# Calculated band gap, mean nearest-neighbour distance and minimum optical phonon frequency of crystals that contain strontium

All band gap, mean nearest-neighbour distance and minimum optical phonon frequency values for the 8 crystals that contain strontium below were calculated in SIESTA 5.4.2 at the vdW-DF-cx level.

| crystal | structure | band gap (eV) | mean nearest-neighbour distance (Å) | min. optical phonon at Γ (cm⁻¹) |
|---|---|---|---|---|
| Sr2PH | P3m1 | 1.67 | 2.694 | 100.2 |
| SrCaF4 | P4/nmm | 7.04 | 2.429 | 80.7 |
| SrNbO3 | cubic perovskite | 0.00 | 2.182 | 106.2 |
| SrBi2O6 | P-31m | 0.86 | 2.213 | 69.3 |
| SrLi2 | cubic Laves | 0.00 | 3.420 | 101.2 |
| BaSrF4 | P4/nmm | 6.70 | 2.580 | 63.8 |
| RbSr3AsSe2 | P4/mmm | 0.00 | 3.075 | 25.3 |
| SrMgGe | half-Heusler | 0.86 | 3.036 | 165.3 |

No evident connection between the band gap and the minimum optical phonon frequency emerges from these data. At one end of the range stands SrMgGe, whose minimum optical phonon frequency of 165.3 cm⁻¹ is the highest in the table, and at the other end RbSr3AsSe2, with 25.3 cm⁻¹.